**Table: formation energy and density for crystals of space group C222**

Runs with PBEsol in VASP give the formation energy and density of 9 crystals of space group C222 shown below.

\begin{tabular}{lrr}
\hline
crystal & formation energy (eV/atom) & density (g/cm³) \\
\hline
ZrTi2TaSi4Ge4 & -0.55 & 6.96 \\
Al8CuPtIr2 & -0.53 & 7.66 \\
MgZnHgTe3 & -0.44 & 5.85 \\
ZrGe2SnO8 & -2.09 & 5.42 \\
AlGaIn4Bi4P2 & 0.03 & 6.41 \\
NbV2Si6 & -0.59 & 5.09 \\
ZnPdPb8 & -0.02 & 11.09 \\
ZnBe2H6 & 0.04 & 1.71 \\
Ta2VSi6 & -0.57 & 7.79 \\
\hline
\end{tabular}

Of all entries, ZrGe2SnO8 shows the lowest formation energy, -2.09 eV/atom, and ZnBe2H6 the highest formation energy, 0.04 eV/atom. The table shows no consistent connection between formation energy and density. Crystals that contain zinc (3 in the table) average -0.14 eV/atom in formation energy, against -0.72 eV/atom for the others.